Calculated mean nearest-neighbour distance, band gap and formation energy for a set of crystals that contain mercury

The table below collects the mean nearest-neighbour distance, band gap and formation energy of 8 crystals that contain mercury, all of which were calculated at the LAK level with VASP.

| crystal | structure | mean nearest-neighbour distance (Å) | band gap (eV) | formation energy (eV/atom) |
|---|---|---|---|---|
| Cr12CdHgGe2 | Fm-3 | 2.22 | 0.00 | 0.772 |
| Ti3Hg | Pm-3n | 2.70 | 0.00 | 0.104 |
| Hg5SeS4 | I-4m2 | 2.63 | 0.00 | −0.066 |
| Hg2AsCl | P3m1 | 2.68 | 0.00 | −0.141 |
| ZrHgN2 | R-3m | 2.34 | 0.39 | −0.326 |
| CdHgSeS | Pmm2 | 2.63 | 0.45 | −0.470 |
| MgHgTeSe | Pmm2 | 2.71 | 0.80 | −0.597 |
| KHgCl3 | cubic perovskite | 2.89 | 0.25 | −1.311 |

On the whole, the band gap and the formation energy move in opposite directions: where the band gap is larger, the formation energy is usually lower. A counterexample is provided by CdHgSeS, whose band gap is larger than that of KHgCl3 (0.45 eV against 0.25 eV) while its formation energy is higher (−0.470 eV/atom against −1.311 eV/atom). Averaged over the 3 crystals that contain selenium, the band gap is 0.42 eV, while the other crystals average 0.13 eV. Some of the crystals considered here exist only on paper, and calculations of this kind do not reveal whether all of them can be made.